Here, 8 point defects in crystals that contain aluminium are listed with their maximum atomic spin moment and gap between filled and empty levels. Each value was computed with PBE+D4 in VASP. Before these calculations, all structures were relaxed with PBE.

<table>
<tr><th>crystal</th><th>crystal structure</th><th>defect</th><th>max. spin moment of an atom (μB)</th><th>gap between filled and empty levels (eV)</th></tr>
<tr><td>InAlN2</td><td>R3m</td><td>Al vacancy, cell of 27 atoms</td><td>0.404</td><td>0.04</td></tr>
<tr><td>AlGaInN3</td><td>Cm</td><td>In vacancy (site 1 of 2), cell of 23 atoms</td><td>0.515</td><td>0.10</td></tr>
<tr><td>AlN</td><td>zinc blende</td><td>N interstitial, cell of 55 atoms</td><td>0.439</td><td>0.86</td></tr>
<tr><td>CsAlBr4</td><td>Pnma</td><td>Br vacancy (site 2 of 3), cell of 23 atoms</td><td>0.193</td><td>1.08</td></tr>
<tr><td>AlBN2</td><td>–</td><td>C-doped, sheet, cell of 32 atoms</td><td>0.314</td><td>1.07</td></tr>
<tr><td>LiAlS2</td><td>P3m1</td><td>Al-on-S antisite (next to 3 Al and 1 Li), cell of 36 atoms</td><td>0.084</td><td>0.00</td></tr>
<tr><td>Al2O3</td><td>C2/m</td><td>Al vacancy (6-fold site), cell of 29 atoms</td><td>0.432</td><td>0.00</td></tr>
<tr><td>AlInO3</td><td>Imma</td><td>16.7% N</td><td>0.541</td><td>0.65</td></tr>
</table>

There is no obvious pattern linking the gap between filled and empty levels to the maximum atomic spin moment in these data. AlInO3 with 16.7% N has a maximum atomic spin moment of 0.541 μB. This is the largest maximum atomic spin moment in the table. The Al-on-S antisite in LiAlS2 has the smallest maximum atomic spin moment, at 0.084 μB.